# Poisson's ratio, volume per atom and bulk modulus of crystals that contain scandium

All values in this table were calculated with PET-OMat-S, using UPET. It covers the Poisson's ratio, volume per atom and bulk modulus of 15 crystals that contain scandium.

\begin{tabular}{lrrrr}
\hline
crystal & structure & Poisson's ratio & volume per atom (Å³) & bulk modulus (GPa) \\
\hline
CaScBiTe2Se2 & P2/m & 0.240 & 30.712 & 35.3 \\
ScAlAsP & Pmn2\_1 & 0.330 & 23.049 & 62.7 \\
Y4MgScRu2 & R-3m & 0.421 & 22.809 & 68.9 \\
ScHfGaAu & F-43m & 0.409 & 19.387 & 105.8 \\
ScGa3 & Cu3Au type & 0.292 & 17.532 & 72.3 \\
CaScTlN2 & R3m & 0.220 & 16.313 & 80.3 \\
ScPt3 & Cu3Au type & 0.316 & 16.049 & 195.4 \\
Sc2GaFe3 & P6\_3/mmc & 0.247 & 14.785 & 93.8 \\
YSc2AlN4 & Cm & 0.224 & 11.738 & 167.4 \\
ScAl5N6 & P-4m2 & 0.273 & 11.277 & 178.3 \\
Sc2AlInN4 & Fmmm & 0.244 & 11.219 & 196.9 \\
Sc7AlN8 & P2/m & 0.203 & 11.180 & 196.9 \\
Sc2AlInN4 & Cm & 0.243 & 11.160 & 192.1 \\
Sc4AlN5 & I4/m & 0.206 & 11.001 & 200.5 \\
ScTiN2 & P-3m1 & 0.210 & 10.485 & 227.5 \\
\hline
\end{tabular}

In most cases, the crystals with the higher Poisson's ratio also showed the larger volume per atom. The trend did not hold for ScPt3 compared with CaScBiTe2Se2. Although ScPt3 had the higher Poisson's ratio (0.316 versus 0.240), its volume per atom (16.049 Å³) was smaller than that of CaScBiTe2Se2 (30.712 Å³). A pair with almost equal Poisson's ratio but distinct volume per atom was CaScBiTe2Se2 and Sc2AlInN4 (Cm): 0.240 and 0.243, against 30.712 Å³ and 11.160 Å³.